# Density and mean nearest-neighbour distance across crystals of space group P-43m

For 14 crystals of space group P-43m, the density and mean nearest-neighbour distance given here were computed with SevenNet-l3i5, using SevenNet 0.13.0. No calculation lies behind the mean atomic mass, which is determined by the composition given in the formula.

```json
[
  {"crystal": "Si3C5", "density (g/cm³)": 3.20, "mean atomic mass (u)": 18, "mean nearest-neighbour distance (Å)": 1.74},
  {"crystal": "Al4As3N", "density (g/cm³)": 3.69, "mean atomic mass (u)": 43, "mean nearest-neighbour distance (Å)": 2.16},
  {"crystal": "NbCu3S4", "density (g/cm³)": 4.05, "mean atomic mass (u)": 51, "mean nearest-neighbour distance (Å)": 2.34},
  {"crystal": "Zr3HfS8", "density (g/cm³)": 4.67, "mean atomic mass (u)": 59, "mean nearest-neighbour distance (Å)": 2.58},
  {"crystal": "Zn4Se3S", "density (g/cm³)": 4.84, "mean atomic mass (u)": 66, "mean nearest-neighbour distance (Å)": 2.42},
  {"crystal": "AlIn3As4", "density (g/cm³)": 4.97, "mean atomic mass (u)": 84, "mean nearest-neighbour distance (Å)": 2.57},
  {"crystal": "Cu4BrN", "density (g/cm³)": 5.35, "mean atomic mass (u)": 58, "mean nearest-neighbour distance (Å)": 1.94},
  {"crystal": "In4Sb3N", "density (g/cm³)": 5.64, "mean atomic mass (u)": 105, "mean nearest-neighbour distance (Å)": 2.55},
  {"crystal": "Zr3HfSe8", "density (g/cm³)": 6.17, "mean atomic mass (u)": 90, "mean nearest-neighbour distance (Å)": 2.72},
  {"crystal": "Zr3HfO8", "density (g/cm³)": 6.99, "mean atomic mass (u)": 48, "mean nearest-neighbour distance (Å)": 2.10},
  {"crystal": "ZrHf3O8", "density (g/cm³)": 9.34, "mean atomic mass (u)": 63, "mean nearest-neighbour distance (Å)": 2.11},
  {"crystal": "Hf3SnO8", "density (g/cm³)": 9.58, "mean atomic mass (u)": 65, "mean nearest-neighbour distance (Å)": 2.07},
  {"crystal": "Hf4H7O", "density (g/cm³)": 10.70, "mean atomic mass (u)": 61, "mean nearest-neighbour distance (Å)": 2.09},
  {"crystal": "CdPtPb", "density (g/cm³)": 11.48, "mean atomic mass (u)": 172, "mean nearest-neighbour distance (Å)": 2.88}
]
```

There is a broad tendency for the mean atomic mass to follow the mean nearest-neighbour distance, so that a larger mean nearest-neighbour distance mostly comes with a higher mean atomic mass. Among the crystals that break the pattern are NbCu3S4 and Hf3SnO8, where a larger mean nearest-neighbour distance for NbCu3S4 (2.34 Å against 2.07 Å) goes with a lower mean atomic mass (51 u against 65 u).